Calculated density and mean nearest-neighbour distance for crystals that contain titanium

Using UPET and PET-OMat-S, the density and mean nearest-neighbour distance were calculated for 16 crystals that contain titanium, as listed in the table below. The mean atomic mass in the table is not a calculated result. It follows directly from the formula.

```
crystal         structure  mean atomic mass (u)  density (g/cm³)  mean nearest-neighbour distance (Å)
Ca2TiRuO6          P4/mmm                  32.5            4.567                                2.098
Ti2VWO8              C2/m                  38.2            5.711                                1.985
Zr3TiN4              Cmmm                  47.2            6.785                                2.238
Ti2BrN              P-6m2                  47.4            5.747                                2.323
Ti3Ga2Ni3B           Amm2                  52.2            6.619                                2.344
TiV2Fe3             P-3m1                  52.9            7.189                                2.484
TiCo6Si3Ge3          P3m1                  54.1            7.271                                2.392
Ti3Co4Ag             R-3m                  60.9            7.668                                2.471
Zr2TiWSi4              Pm                  65.8            6.804                                2.545
Ti4Al2BiSb           Pmmm                  72.0            6.474                                2.824
TiCo3Ni3W            Pmm2                  73.1           10.410                                2.512
TiIrSi2            P2_1/m                  74.1            8.535                                2.443
TiPdGe             P4/nmm                  75.6            7.808                                2.584
TiNiSb       half-Heusler                  76.1            7.212                                2.575
TiNb2VSe8            C2/m                  76.4            5.852                                2.548
TiTe2               Fd-3m                 101.0            6.046                                2.781
```

The largest mean nearest-neighbour distance belongs to Ti4Al2BiSb, and the smallest to Ti2VWO8. As a rule, the mean nearest-neighbour distance and the mean atomic mass go up together here, though not in every case.

Ti4Al2BiSb and TiNb2VSe8 go against this: Ti4Al2BiSb has a mean nearest-neighbour distance of 2.824 Å and TiNb2VSe8 one of 2.548 Å, but the mean atomic mass is 72.0 u for Ti4Al2BiSb and 76.4 u for TiNb2VSe8, so that of Ti4Al2BiSb is lower. The same break in the trend shows up for Zr2TiWSi4 and TiIrSi2. Although Zr2TiWSi4 has the larger mean nearest-neighbour distance of the two (2.545 Å versus 2.443 Å), its mean atomic mass (65.8 u) is lower than that of TiIrSi2 (74.1 u).